### A table of elastic constant C12 and shear modulus for crystals of space group R-3m

For 12 crystals of space group R-3m, the table gives the elastic constant C12 and shear modulus. These are calculated values, obtained with PET-OMat-S in UPET. The mean atomic mass is included for reference and follows from the formula, not from any calculation.

```
crystal      C12 (GPa)  shear modulus (GPa)  mean atomic mass (u)
Ta4Fe2IrOs      195.31                   53                   152
SrZrBi2          27.94                   17                   149
RbBiSe2          14.79                   18                   113
LuTaP2Cl2        66.15                   17                    81
Ni4CuAgSn2      114.17                   24                    80
SrHfN2           79.94                  110                    74
MnFe2Ni12Pd     118.68                   88                    61
LaMg2Co9         92.93                   40                    60
FeCu            116.68                   42                    60
CoNiSi2Ge2      109.84                   40                    53
Nb5C2N3         181.16                  124                    53
Zr3Ge3N8        144.57                   65                    43
```

If you sort the crystals by shear modulus, the elastic constant C12 mostly increases along with it, though a few crystals break the pattern. Compare SrHfN2 and FeCu. The shear modulus is higher for SrHfN2 (110 GPa against 42 GPa), but the elastic constant C12 of SrHfN2 is lower (79.94 GPa against 116.68 GPa), contrary to the trend. The mean shear modulus is 100 GPa for the 3 crystals that contain nitrogen and 38 GPa for all others.